## Crystals that contain silver and their minimum optical phonon frequency, elastic constant C44 and elastic constant C33

The table lists the minimum optical phonon frequency, elastic constant C44 and elastic constant C33 of 13 crystals that contain silver. All values were calculated with EAM in LAMMPS.

| crystal | min. optical phonon at Γ (cm⁻¹) | C44 (GPa) | C33 (GPa) |
|---|---|---|---|
| CoCuAg2 (P4/mmm) | 92.30 | 65.2 | 158.29 |
| NiAg (P4/mmm) | 148.11 | 58.6 | 147.19 |
| Cu5Ag (P4/mmm) | 67.29 | 56.0 | 164.63 |
| CuAg3 (I4/mmm) | 113.03 | 54.6 | 144.22 |
| AlAg8 (I4/mmm) | 89.48 | 44.5 | 121.53 |
| CuAgPt (P3m1) | 64.37 | 40.4 | 213.89 |
| Al2CoAg (R3m) | 79.82 | 37.4 | 168.21 |
| AlCuAg (I4mm) | 149.74 | 37.0 | 147.44 |
| Co3CuAg2 (P3m1) | 23.16 | 35.4 | 221.44 |
| Ti2Cu3Ag (P3m1) | 47.99 | 33.8 | 190.50 |
| Ag6Au (R-3) | 80.80 | 27.5 | 169.42 |
| Ag2Au5 (R-3m) | 23.72 | 25.9 | 202.47 |
| Al6Ag (R-3) | 112.43 | 24.4 | 130.31 |

AlCuAg has the highest minimum optical phonon frequency, with 149.74 cm⁻¹. Co3CuAg2 has the lowest, with 23.16 cm⁻¹. Crystals with a higher elastic constant C33 mostly have a lower minimum optical phonon frequency. Not every pair follows the trend. For AlCuAg, the elastic constant C33 is 147.44 GPa and the minimum optical phonon frequency is 149.74 cm⁻¹. For AlAg8, they are 121.53 GPa and 89.48 cm⁻¹. So AlCuAg has the higher elastic constant C33 but the higher minimum optical phonon frequency.